## Table of density of states near the Fermi level and work function for sheets that contain tungsten

For 17 sheets that contain tungsten, the density of states near the Fermi level and work function were calculated with PBEsol using Quantum ESPRESSO, and the results are collected below.

```
crystal   DOS within 0.2 eV of the Fermi level (states/eV per atom)  work function (eV)
Pt2WO6                                                        0.835                 7.1
NbW3O8                                                        0.111                 7.0
HfWS4                                                         0.508                 6.1
TaWS4                                                         0.409                 5.9
NbW3S8                                                        0.306                 5.8
ZrWS4                                                         0.501                 5.3
Zr2VWSe8                                                      0.574                 5.1
Pt2WS6                                                        0.618                 5.0
VWTe4                                                         0.589                 4.9
ReWSe4                                                        0.238                 4.7
Zr2VWTe8                                                      0.606                 4.6
CdWMoO6                                                       0.392                 4.5
WAsBr                                                         0.214                 4.4
ReWTe4                                                        0.331                 4.3
Re2WS6                                                        0.817                 4.2
WSeC                                                          0.306                 4.1
WSnO3                                                         0.552                 3.7
```

Of all entries, Pt2WO6 has the highest density of states near the Fermi level, at 0.835 states/eV per atom, and NbW3O8 the lowest density of states near the Fermi level, at 0.111 states/eV per atom. Knowing the work function of a crystal here says little about its density of states near the Fermi level. Pt2WO6 and NbW3O8 have nearly the same work function, 7.1 eV and 7.0 eV, but their density of states near the Fermi level differs clearly, 0.835 states/eV per atom against 0.111 states/eV per atom.